Calculations with HSE06 in VASP were carried out for 17 crystals of space group I-4m2 that contain selenium, and the resulting band gaps are collected in the table. The crystal structures had been relaxed beforehand with PBEsol, a different method from the one used here. Unlike the other columns, the mean atomic mass is taken from the formula rather than from the calculations.

| crystal | band gap (eV) | mean atomic mass (u) |
|---|---|---|
| Cd2HgTe2Se | 0.8 | 126.6 |
| Hg2PbSeS2 | 1.1 | 125.2 |
| Hg5SeS4 | 0.3 | 121.0 |
| Cd3Hg2Se5 | 0.8 | 113.3 |
| Cd2PbSe3 | 1.6 | 111.5 |
| Cd2HgSe3 | 0.9 | 110.4 |
| GeBiSbSe4 | 0.0 | 102.8 |
| Cd5TeSe4 | 1.4 | 100.6 |
| Zn3Te2Se | 2.1 | 88.4 |
| MgCd2Se3 | 2.2 | 81.0 |
| Ga2AgAsSe2 | 0.9 | 80.0 |
| Cd7Se2S5 | 1.9 | 78.9 |
| MgCd2SeS2 | 2.4 | 65.4 |
| Zn5Se2S3 | 2.9 | 58.1 |
| Zn3Be2Se4S | 3.1 | 56.2 |
| Zn5SeS4 | 3.2 | 53.4 |
| Mg5SeS4 | 4.0 | 32.9 |

The largest band gap in the table is found for Mg5SeS4 (4.0 eV), and the smallest band gap for GeBiSbSe4 (0.0 eV). A higher mean atomic mass mostly goes together with a smaller band gap in this table. Exceptions exist, such as Hg2PbSeS2 compared with GeBiSbSe4. The mean atomic mass of Hg2PbSeS2 (125.2 u) is higher than that of GeBiSbSe4 (102.8 u), but its band gap (1.1 eV) is larger than 0.0 eV. A further exception is found for Cd2PbSe3 and Ga2AgAsSe2: Cd2PbSe3 has the higher mean atomic mass of the two (111.5 u against 80.0 u), yet its band gap is larger (1.6 eV against 0.9 eV). The 4 crystals that contain zinc have a mean band gap of 2.8 eV. For the remaining crystals it is 1.4 eV.